Below are the Poisson's ratio and mean nearest-neighbour distance of 15 crystals of space group C2/m. All values come from calculations with SevenNet-l3i5 in SevenNet.

| crystal | Poisson's ratio | mean nearest-neighbour distance (Å) |
|---|---|---|
| Ba3CdFe2O6 | 0.2596 | 2.25 |
| Cr2Mo2C3 | 0.2844 | 2.00 |
| CrCo2Se4 | 0.2866 | 2.40 |
| ZrHfN2 | 0.2929 | 2.25 |
| La4B2O5 | 0.3023 | 1.90 |
| Cr2Al2C3 | 0.3071 | 1.98 |
| NaCuO2 | 0.3095 | 1.99 |
| MgSb2O6 | 0.3140 | 1.97 |
| Y2Si2Se7 | 0.3201 | 2.39 |
| Sc5Al2As7 | 0.3214 | 2.67 |
| Zr3Hf2S10 | 0.3374 | 2.57 |
| Bi8Te3SeO8 | 0.3390 | 2.56 |
| Co3Cu2 | 0.3559 | 2.47 |
| ZrAl6W | 0.3675 | 2.70 |
| Ta2Br | 0.4321 | 2.77 |

- The Poisson's ratio ranges from 0.2596 for Ba3CdFe2O6 to 0.4321 for Ta2Br.
- In general, a larger mean nearest-neighbour distance goes with a higher Poisson's ratio in this table.
- An exception is CrCo2Se4 against MgSb2O6: CrCo2Se4 has the larger mean nearest-neighbour distance of the two (2.40 Å against 1.97 Å), yet its Poisson's ratio of 0.2866 is lower than that of MgSb2O6 (0.3140).
- On average, the Poisson's ratio is 0.2927 for the 3 crystals that contain chromium and 0.3293 for the rest.